## Table of electron affinity, band gap and ionisation energy for films that contain indium

Below are 12 films that contain indium with their electron affinity, band gap and ionisation energy. I computed every value in the unnamed plane-wave code at the r2SCAN level. I took the crystal structures as relaxed with PBEsol and did not relax them again.

```
crystal            crystal structure    film  electron affinity (eV)  band gap (eV)  ionisation energy (eV)
InCuSe2(11-20)                   R3m   8.2 Å                    4.38           0.53                   4.912
AlInAs2(11-20)                   R3m   8.3 Å                    3.95           1.48                   5.437
ScAl2InN4(11-20)                P3m1   5.0 Å                    3.34           1.54                   4.881
AlGa4InAs2P4(010)                 Cm   5.9 Å                    5.09           0.38                   5.466
Al3InAs4(010)                     Cm   6.1 Å                    4.38           1.22                   5.601
In4Te3O3(010)                     Cm   6.3 Å                    4.71           0.97                   5.678
AlIn2SbP2(010)                  Imm2  10.6 Å                    4.21           0.62                   4.826
In2TlP3(11-20)                  P3m1   4.2 Å                    3.63           1.84                   5.465
AlGaInAs3(110)                C222_1  11.0 Å                    4.22           0.46                   4.681
In5As3N2(11-20)                  R3m   5.9 Å                    4.52           0.54                   5.055
YScInN3(11-20)                  P3m1   6.6 Å                    2.69           1.19                   3.882
In2CuAgS4(100)                   I-4  11.2 Å                    4.02           1.23                   5.253
```

In this table In2TlP3(11-20) reaches the largest band gap, 1.84 eV, while AlGa4InAs2P4(010) has the smallest band gap, 0.38 eV. I see a tendency for crystals with a larger electron affinity to have a smaller band gap, with some exceptions.

In4Te3O3(010) has a larger electron affinity than AlGaInAs3(110) (4.71 eV against 4.22 eV), yet its band gap is larger (0.97 eV against 0.46 eV). AlInAs2(11-20) is a further exception when compared with YScInN3(11-20). Its electron affinity of 3.95 eV is larger than the 2.69 eV of YScInN3(11-20), and still its band gap of 1.48 eV is larger than the 1.19 eV of YScInN3(11-20).